**Table of change in volume per atom, density of states near the Fermi level and distance to the site's neighbours for point defects in crystals that contain nickel**

The following 17 point defects in crystals that contain nickel are shown with change in volume per atom, density of states near the Fermi level and distance to the site's neighbours. The calculations used PBEsol and were run in VASP 6.6.1.

\begin{tabular}{lrrrrr}
\hline
crystal & crystal structure & defect & change in volume (\%) & DOS within 0.4 eV of the Fermi level (states/eV per atom) & mean distance to neighbours (Å) \\
\hline
NiPd2PtSi4 & P4mm & 25\% Sb, −2.4\% biaxial strain in the (001) plane & 8.23 & 0.395 & 2.813 \\
Fe2Ni3Pt3 & P4mm & 16.7\% Au & 3.54 & 1.006 & 2.648 \\
Ni & fcc & 6.25\% W & 2.72 & 1.571 & 2.482 \\
CaMgNi4 & F-43m & Au-doped, cell of 24 atoms & 2.65 & 0.874 & 2.556 \\
Ni2Pt & P-3m1 & 12.5\% Ag, −3\% biaxial strain in the (0001) plane & 2.61 & 1.318 & 2.599 \\
FeCo2Ni & P4/mmm & 12.5\% Au & 2.09 & 0.959 & 2.551 \\
NiSe & NiAs type & Al-doped, cell of 32 atoms & 1.61 & 0.656 & 2.553 \\
MnNi & CsCl type & 6.25\% Pt & 1.49 & 0.791 & 2.562 \\
Co2NiS4 & spinel & 12.5\% As & 1.23 & 0.436 & 2.371 \\
CoNiSi4 & P4/mmm & Cu-doped, cell of 24 atoms & 1.12 & 0.183 & 2.373 \\
Fe2NiB3 & Cmcm & 12.5\% Mn & 0.35 & 0.604 & 2.112 \\
Mg3MnNi2 & Fd-3m & Cr-doped, cell of 24 atoms & 0.06 & 0.595 & 2.411 \\
Mn2NiPdSb2 & R3m & 25\% V, +2\% biaxial strain in the (0001) plane & 0.03 & 0.472 & 2.581 \\
LaNiSi & I4\_1md & Co-doped, −1.5\% biaxial strain in the (001) plane, cell of 30 atoms & -0.23 & 0.809 & 2.321 \\
Al2NiRu & P4/mmm & 25\% Fe & -0.39 & 0.499 & 2.689 \\
Fe3NiB4 & Pm & 12.5\% C & -0.79 & 0.652 & 1.720 \\
In5Ni2AuPd2 & Pm & 20\% Mg & -1.24 & 0.449 & 2.886 \\
\hline
\end{tabular}

In5Ni2AuPd2 with 20% Mg has the largest distance to the site's neighbours in the table, 2.886 Å. Fe3NiB4 with 12.5% C has the smallest distance to the site's neighbours, 1.720 Å. The change in volume per atom does not follow the distance to the site's neighbours in any clear way.